For 7 crystals that contain platinum, the density of states near the Fermi level, net spin moment per atom and degree of spin polarisation near the Fermi level were calculated with optB88-vdW in VASP 6.6.1 and are given below.

```json
[
  {"crystal": "Ni6PdPt (P4/mmm)", "DOS within 0.2 eV of the Fermi level (states/eV per atom)": 1.65, "net moment per atom (μB)": 0.592, "degree of spin polarisation (%)": 70.24},
  {"crystal": "NiCu2Pt (R3m)", "DOS within 0.2 eV of the Fermi level (states/eV per atom)": 0.90, "net moment per atom (μB)": 0.089, "degree of spin polarisation (%)": 44.29},
  {"crystal": "FeNi6Pt (P4/mmm)", "DOS within 0.2 eV of the Fermi level (states/eV per atom)": 1.28, "net moment per atom (μB)": 0.849, "degree of spin polarisation (%)": 61.76},
  {"crystal": "FeNiPt2 (Pmmm)", "DOS within 0.2 eV of the Fermi level (states/eV per atom)": 1.09, "net moment per atom (μB)": 1.038, "degree of spin polarisation (%)": 38.81},
  {"crystal": "Fe2NiPt (P2/m)", "DOS within 0.2 eV of the Fermi level (states/eV per atom)": 0.90, "net moment per atom (μB)": 1.576, "degree of spin polarisation (%)": 55.16},
  {"crystal": "CoNiPt2 (Pmmm)", "DOS within 0.2 eV of the Fermi level (states/eV per atom)": 1.23, "net moment per atom (μB)": 0.801, "degree of spin polarisation (%)": 52.98},
  {"crystal": "Mn3AlPt4 (Im-3m)", "DOS within 0.2 eV of the Fermi level (states/eV per atom)": 0.58, "net moment per atom (μB)": 1.626, "degree of spin polarisation (%)": 34.77}
]
```

Ni6PdPt has the highest degree of spin polarisation near the Fermi level in the table (70.24 %), and Mn3AlPt4 has the lowest degree of spin polarisation near the Fermi level (34.77 %). Crystals with a higher density of states near the Fermi level tend to have a higher degree of spin polarisation near the Fermi level as well. FeNiPt2 has a higher density of states near the Fermi level than Fe2NiPt, 1.09 states/eV per atom against 0.90 states/eV per atom, but a lower degree of spin polarisation near the Fermi level, 38.81 % against 55.16 %. This runs against the trend.